Table of bulk modulus, shear modulus and transverse speed of sound for crystals that contain sulfur

The table lists bulk modulus, shear modulus and transverse speed of sound for 9 crystals that contain sulfur, calculated with Stillinger-Weber in LAMMPS 22 Jul 2025. Mean atomic mass is listed for reference. It is determined by the formula and not by the calculations.

| crystal | structure | bulk modulus (GPa) | mean atomic mass (u) | shear modulus (GPa) | transverse speed of sound (km/s) |
|---|---|---|---|---|---|
| CdHg4S5 | P3m1 | 67 | 107.5 | 27.2 | 1.96 |
| ZnCd2TeSeS | Pmn2_1 | 60 | 88.1 | 30.2 | 2.35 |
| Cd3Hg3Te3Se2S | Cm | 48 | 126.0 | 20.0 | 1.70 |
| Hg4SeS3 | Pmm2 | 64 | 122.2 | 22.7 | 1.70 |
| Zn2CdHgS4 | P3m1 | 83 | 71.5 | 32.6 | 2.49 |
| ZnHg8Te6S3 | P31m | 51 | 140.7 | 17.1 | 1.48 |
| Cd2HgSe2S | P3m1 | 55 | 102.6 | 28.9 | 2.13 |
| Zn6TeSeS4 | P3m1 | 100 | 60.6 | 35.3 | 2.78 |
| Cd4HgS5 | R3m | 62 | 81.1 | 37.6 | 2.64 |

In general, where the mean atomic mass is higher, the transverse speed of sound is lower. Compare Cd4HgS5 (mean atomic mass 81.1 u, transverse speed of sound 2.64 km/s) with Zn2CdHgS4 (mean atomic mass 71.5 u, transverse speed of sound 2.49 km/s). Here the crystal with the higher mean atomic mass has the higher transverse speed of sound. The largest value of transverse speed of sound is found for Zn6TeSeS4, the smallest for ZnHg8Te6S3. The two values are 2.78 km/s and 1.48 km/s.